### Crystals that contain bismuth compared by band gaps

Using Quantum ESPRESSO and rVV10, I worked out the band gaps of 7 crystals that contain bismuth. The results are gathered in the table. Unlike the other values, the mean atomic mass comes straight from the chemical formula.

```
crystal	structure	band gap (eV)	mean atomic mass (u)
Hg3Bi2S2Cl8	C2/m	2.7	91
GeSnBi4S8	C2/m	0.5	92
Ge2Bi2Te5	P-3m1	0.5	133
GeSnBi4Te8	P-1	0.4	146
InGeBi3Te7	P3m1	0.2	142
InBiTe3	Cm	0.0	141
LaBi	rock salt	0.0	174
```

Averaging the band gap gives 0.3 eV for the 4 crystals that contain tellurium and 1.1 eV for all the others. I see a general tendency for the mean atomic mass to be lower when the band gap is larger. It is a tendency, not a law. The tendency does not hold for GeSnBi4Te8 compared with InBiTe3. Although the band gap of GeSnBi4Te8 is larger (0.4 eV against 0.0 eV), its mean atomic mass, 146 u, is higher than the 141 u of InBiTe3.